### Table: mean nearest-neighbour distance and surface energy of films with (010) faces

Each row of the table is one of 17 films with (010) faces. The columns hold mean nearest-neighbour distance and surface energy, and these were computed in UPET with PET-OMAD-S.

| crystal | crystal structure | film | mean nearest-neighbour distance (Å) | surface energy (J/m²) |
|---|---|---|---|---|
| Ti2TaMo3(010) | Cmmm | 6.9 Å | 2.6586 | 2.42 |
| HfTiSi2(010) | P2_1/m | 3.7 Å | 2.4992 | 2.10 |
| ZrTiN(010) | Cmmm | 11.5 Å | 2.1214 | 2.35 |
| RhPbBi(010) | Ima2 | 10.1 Å | 2.7412 | 0.47 |
| SiGeO4(010) | Cmmm | 15.5 Å | 1.8012 | 1.13 |
| Zr5HfN6(010) | C2/m | 14.5 Å | 2.2088 | 2.77 |
| TaWMo(010) | Fmm2 | 6.8 Å | 2.7033 | 3.06 |
| NbW(010) | Cmme | 6.8 Å | 2.7083 | 2.82 |
| In2Cu(010) | C2/m | 3.5 Å | 2.5663 | 0.75 |
| ZrSi(010) | Pnma | 3.8 Å | 2.5263 | 2.03 |
| HfGeO4(010) | Cmmm | 6.7 Å | 1.9009 | 1.00 |
| HfSi(010) | NiAs type | 9.7 Å | 2.6552 | 1.50 |
| BaAg2SnSe4(010) | I222 | 3.7 Å | 2.5782 | 0.25 |
| Al3Ga2InAs6(010) | Cm | 18.3 Å | 2.4592 | 0.69 |
| Al6As5P(010) | Cm | 6.0 Å | 2.4122 | 0.83 |
| WMo4(010) | Fmmm | 4.4 Å | 2.5721 | 2.98 |
| Sr2Si(010) | Pnma | 7.7 Å | 3.0271 | 0.61 |

The mean nearest-neighbour distance and the surface energy show no clear relation in this table. The mean nearest-neighbour distance is largest for Sr2Si(010) (3.0271 Å) and smallest for SiGeO4(010) (1.8012 Å). A useful pair is RhPbBi(010) and NbW(010). Their mean nearest-neighbour distance is almost equal (2.7412 Å and 2.7083 Å), but the surface energy is 0.47 J/m² for RhPbBi(010) and 2.82 J/m² for NbW(010).